Calculated elastic constant C33, Young's modulus and minimum optical phonon frequency of crystals that contain aluminium

For 10 crystals that contain aluminium, the table gives the elastic constant C33, Young's modulus and minimum optical phonon frequency as calculated with PET-OMat-S in UPET 0.3.1. The mean atomic mass needs no calculation, since the formula fixes it.

| crystal | C33 (GPa) | Young's modulus (GPa) | min. optical phonon at Γ (cm⁻¹) | mean atomic mass (u) |
|---|---|---|---|---|
| Al4GaCo5 (P4/mmm) | 247.6 | 235.68 | 97.46 | 47 |
| Al4Ni2AgRh (P4/mmm) | 165.2 | 125.39 | 92.40 | 55 |
| AlIn3SbAs3 (R3m) | 95.0 | 61.75 | 31.53 | 90 |
| Al4CoCu3 (P3m1) | 157.8 | 102.32 | 49.16 | 45 |
| Al3Cu2Ir (P4/mmm) | 195.8 | 88.32 | 96.99 | 67 |
| Al2Ni2CuPt (P4mm) | 195.0 | 135.37 | 104.98 | 72 |
| Al5As4P (R3m) | 141.5 | 102.77 | 52.97 | 47 |
| HfTaAlC (P-3m1) | 275.3 | 254.37 | 54.15 | 100 |
| Al2In2CoAu (R-3m) | 92.8 | 84.04 | 77.61 | 90 |
| Ti2NbAlRu4 (R-3m) | 339.2 | 280.14 | 151.37 | 77 |

The table places Ti2NbAlRu4 at one end of the elastic constant C33 range, with 339.2 GPa, and Al2In2CoAu at the other, with 92.8 GPa. Crystals with a higher elastic constant C33 mostly have a higher Young's modulus as well. Compare Al3Cu2Ir with Al4Ni2AgRh: Al3Cu2Ir has the higher elastic constant C33, 195.8 GPa against 165.2 GPa, while its Young's modulus of 88.32 GPa is lower than the 125.39 GPa of Al4Ni2AgRh.

Calculations of this kind do not show whether all of these crystals can be made, and some of them exist only on paper.